Calculated net spin moment per atom and density of states near the Fermi level, crystals of two elements

Below are net spin moment per atom and density of states near the Fermi level for 16 crystals of two elements. All numbers come from our own PBEsol calculations in Quantum ESPRESSO.

| crystal | net moment per atom (μB) | DOS within 0.2 eV of the Fermi level (states/eV per atom) |
|---|---|---|
| FeCo (Cm) | 2.19 | 0.8 |
| Fe3Pd (Fm-3m) | 2.18 | 0.9 |
| MnFe7 (Cmmm) | 1.98 | 1.0 |
| Fe3Au (Cu3Au type) | 1.95 | 1.0 |
| FePd (CsCl type) | 1.70 | 1.5 |
| YFe5 (P6/mmm) | 1.53 | 0.9 |
| YCo5 (P6/mmm) | 1.18 | 1.5 |
| CoPd (Pmmn) | 1.08 | 1.1 |
| Co3Si (P6_3/mmc) | 0.72 | 1.4 |
| MnSn2 (I4/mcm) | 0.69 | 0.5 |
| CrO2 (rutile) | 0.67 | 0.3 |
| NiPd (P-3m1) | 0.51 | 1.9 |
| Cr3Si (Fm-3m) | 0.24 | 0.8 |
| ScNi5 (P6/mmm) | 0.24 | 1.0 |
| Fe7Ni (P-6m2) | 0.24 | 1.2 |
| HfCo (CsCl type) | 0.20 | 1.1 |

Comparing the net spin moment per atom with the density of states near the Fermi level across the table reveals no clear pattern.